Calculations with rSCAN in Quantum ESPRESSO 7.5 supplied the minimum direct gaps shown here for 9 crystals that contain zirconium. Before the calculations, each structure was relaxed with PBEsol. Only the formula is needed for the mean atomic mass, so it is not a result of the calculations.

```
crystal	structure	mean atomic mass (u)	minimum direct gap (eV)
BaCaZr2O6	P4/mmm	45.6	4.2
ZrO2	P4_2/nmc	41.1	4.8
ZrTiSi2O8	Pm	26.9	4.9
BaSrZr2O6	P4/mmm	50.3	4.1
ZrO2	fluorite	41.1	4.4
Li8ZrO6	R-3	16.2	5.8
ZrHfSi2O8	Pm	37.8	5.6
ZrS2	P4_2/nmc	51.8	1.2
Sr2ZrHfO6	Amm2	54.1	4.3
```

Minimum direct gap and mean atomic mass tend to move in opposite directions here: where the minimum direct gap is larger, the mean atomic mass is usually lower. Consider Sr2ZrHfO6 and BaSrZr2O6. Although the minimum direct gap of Sr2ZrHfO6 is larger (4.3 eV against 4.1 eV), its mean atomic mass is higher: 54.1 u against 50.3 u. Values of minimum direct gap range from 1.2 eV for ZrS2 up to 5.8 eV for Li8ZrO6.